## Crystals of space group F-43m: lattice parameter a, density and Poisson's ratio

The table below lists the lattice parameter a, density and Poisson's ratio of 8 crystals of space group F-43m, calculated with LDA in GPAW 26.7.0.

\begin{tabular}{lrrr}
\hline
crystal & a (Å) & density (g/cm³) & Poisson's ratio \\
\hline
TaNbW2 & 6.36 & 16.577 & 0.3490 \\
TaMnAlIr & 6.01 & 13.924 & 0.2875 \\
LiZnPtSn & 6.23 & 10.584 & 0.3862 \\
Fe2CoGe & 5.58 & 9.315 & 0.3479 \\
Li2GaAu & 6.09 & 8.267 & 0.3131 \\
LiMgRhSn & 6.28 & 6.769 & 0.2986 \\
BaSrZrSnO6 & 8.15 & 6.504 & 0.2578 \\
TiSiO4 & 7.87 & 1.908 & 0.4019 \\
\hline
\end{tabular}

The Poisson's ratio ranges from 0.2578 for BaSrZrSnO6 to 0.4019 for TiSiO4. No clear connection between the Poisson's ratio and the lattice parameter a can be discerned in these data.